Computed shear modulus and elastic constant C11 for crystals of space group P-6m2

For this sheet I ran PBE+D3(BJ) calculations in the unnamed code on 12 crystals of space group P-6m2. The table gives the resulting shear modulus and elastic constant C11.

```
crystal      shear modulus (GPa)  C11 (GPa)
ZrMoS4                     23.50        159
TiMoS4                     30.94        187
HfTaSe4                    31.85        144
TaMoS4                     36.39        212
WMoTe4                     40.71        139
ReMo3S8                    42.34        186
WMoSe4                     43.04        193
WTeS                       43.71        186
WMoS4                      47.02        242
Al4B4AsP3N4                49.14        434
WMoO4                      58.07        505
B4PN3                      63.73        614
```

The elastic constant C11 ranges from 139 GPa for WMoTe4 up to 614 GPa for B4PN3. Crystals with a higher elastic constant C11 mostly have a higher shear modulus as well. Not every pair follows this. For TaMoS4 the elastic constant C11 is 212 GPa and for WTeS it is 186 GPa, so TaMoS4 has the higher elastic constant C11, yet the shear modulus of TaMoS4, 36.39 GPa, is lower than that of WTeS, 43.71 GPa. Likewise, TiMoS4 has a higher elastic constant C11 than WMoTe4 (187 GPa against 139 GPa), but I find its shear modulus to be lower: 30.94 GPa against 40.71 GPa. The 6 crystals that contain sulfur have a mean elastic constant C11 of 195 GPa. For the others the mean is 338 GPa.